The 9 crystals of two elements considered here were each calculated with RPBE, using SIESTA 5.4.2, and their density and Young's modulus are collected in the table.

| crystal | structure | density (g/cm³) | Young's modulus (GPa) |
|---|---|---|---|
| ZrC | rock salt | 6.47 | 385 |
| HfAs | rock salt | 10.17 | 144 |
| TiC | zinc blende | 3.69 | 113 |
| GaAs | wurtzite | 4.80 | 94 |
| ScAg | CsCl type | 6.07 | 91 |
| SiO2 | P4_12_12 | 2.34 | 77 |
| AlSb | zinc blende | 3.99 | 76 |
| AgAu3 | Cu3Au type | 15.37 | 58 |
| HgTe | wurtzite | 7.39 | 37 |

The highest density in the table belongs to AgAu3, with 15.37 g/cm³. At the other end of the range lies SiO2, with 2.34 g/cm³. Taken across the table, density and Young's modulus vary without any evident pattern between them.